Using PBEsol as implemented in the unnamed plane-wave code, we computed the band gap and refractive index of 9 crystals that contain oxygen, and the table shows them side by side.

| crystal | structure | band gap (eV) | long-wavelength refractive index |
|---|---|---|---|
| Lu2Si2O7 | P2_1/m | 4.89 | 1.846 |
| Mg4TiSiO8 | F-43m | 4.69 | 1.869 |
| Li3AlGa2O6 | P-31m | 4.49 | 1.878 |
| YAl3O6 | R3 | 5.01 | 1.940 |
| MgTa2O6 | C2/m | 4.44 | 2.040 |
| NbGaO4 | C2/m | 3.60 | 2.139 |
| ZrTiO4 | I-4m2 | 2.25 | 2.362 |
| CaAg2O2 | I4_1/amd | 1.39 | 2.593 |
| SrCu4PbO4 | I-4m2 | 1.33 | 2.852 |

Where the refractive index is higher, the band gap is usually smaller. One pair that goes against it is YAl3O6 and Mg4TiSiO8. Although YAl3O6 has the higher refractive index, 1.940 compared with 1.869, its band gap of 5.01 eV is larger than the 4.69 eV of Mg4TiSiO8.